For this exercise, 7 nitrogen-doped crystals that contain phosphorus were calculated with MACE-MPA-0 in MACE, and the table gives their change in volume per atom and substitution energy.

```
crystal    crystal structure                     defect  change in volume (%)  substitution energy (eV)
GaAlP2                   R3m  N-doped, cell of 28 atoms                  -4.0                     0.024
AlGa2InP4              P-4m2  N-doped, cell of 32 atoms                  -3.6                     0.398
CdGeP2                 I-42d  N-doped, cell of 32 atoms                  -3.2                     0.700
Ga3InP4                 Amm2  N-doped, cell of 32 atoms                  -2.9                     1.371
In2PO5                   P-1  N-doped, cell of 32 atoms                  -1.4                     3.815
InP                rock salt  N-doped, cell of 32 atoms                  -1.2                     1.175
Ca4P2O                I4/mmm  N-doped, cell of 35 atoms                   0.2                     4.092
```

Looking down the substitution energy column, the largest value belongs to N-doped Ca4P2O (4.092 eV) and the smallest to N-doped GaAlP2 (0.024 eV). As a rule, the change in volume per atom and the substitution energy rise together here, although the rule need not hold for every pair. Not every pair follows this. Although N-doped InP has a larger change in volume per atom than N-doped Ga3InP4 (-1.2 % against -2.9 %), its substitution energy is lower (1.175 eV against 1.371 eV).

Each defect is neutral, and its energy is taken relative to the pure elements with which atoms are exchanged.